## Crystals with the zinc-blende structure: Poisson's ratio, lattice parameter a and shear modulus

9 crystals with the zinc-blende structure were calculated with PET-MAD-S 1.6 in UPET. The table gives their Poisson's ratio, lattice parameter a and shear modulus.

| crystal | Poisson's ratio | a (Å) | shear modulus (GPa) |
|---|---|---|---|
| NaF | 0.42 | 5.07 | 6.6 |
| InP | 0.30 | 5.90 | 29.9 |
| AlSb | 0.28 | 6.18 | 26.4 |
| GaN | 0.26 | 4.50 | 110.1 |
| AlP | 0.25 | 5.48 | 47.8 |
| GaP | 0.24 | 5.45 | 49.7 |
| SiC | 0.17 | 4.36 | 172.2 |
| BP | 0.15 | 4.54 | 155.8 |
| BAs | 0.15 | 4.78 | 119.6 |

The shear modulus ranges from 6.6 GPa for NaF to 172.2 GPa for SiC. The Poisson's ratio and the shear modulus tend to move in opposite directions across the table. Compare SiC with BAs: Poisson's ratio 0.17 and 0.15, shear modulus 172.2 GPa and 119.6 GPa. Here the higher Poisson's ratio comes with the higher shear modulus. Shear modulus down the group, one element varied: BP 155.8 GPa, AlP 47.8 GPa, GaP 49.7 GPa, InP 29.9 GPa. The steps differ in sign.